### Crystals that contain niobium compared by mean nearest-neighbour distance, density of states near the Fermi level and formation energy

Listed here are 9 crystals that contain niobium together with their mean nearest-neighbour distance, density of states near the Fermi level and formation energy, each obtained from an r2SCAN calculation in VASP 6.6.1.

| crystal | structure | mean nearest-neighbour distance (Å) | DOS within 0.2 eV of the Fermi level (states/eV per atom) | formation energy (eV/atom) |
|---|---|---|---|---|
| NbMo3 | R-3m | 2.7578 | 0.46 | -0.079 |
| NbMo | Imm2 | 2.7483 | 0.61 | -0.107 |
| YNbCoAu | Amm2 | 2.6549 | 0.46 | -0.144 |
| Ti3NbSi2Ge2 | Pmm2 | 2.6880 | 0.47 | -0.404 |
| HfNbSi2 | R-3m | 2.5991 | 0.54 | -0.416 |
| Ti2TaNbSi4 | Pmmm | 2.5756 | 0.40 | -0.428 |
| Ta5NbPtIr | Pmm2 | 2.6418 | 0.70 | -0.497 |
| HfNbCN | P-6m2 | 2.1603 | 0.40 | -1.102 |
| ScNbCS | R3m | 2.3342 | 0.27 | -1.247 |

As a rule, though with exceptions, a crystal whose formation energy is higher also has a larger mean nearest-neighbour distance. Compare YNbCoAu with Ti3NbSi2Ge2. The former has the higher formation energy, -0.144 eV/atom against -0.404 eV/atom, but its mean nearest-neighbour distance is smaller, 2.6549 Å against 2.6880 Å. The formation energy ranges from -1.247 eV/atom for ScNbCS to -0.079 eV/atom for NbMo3.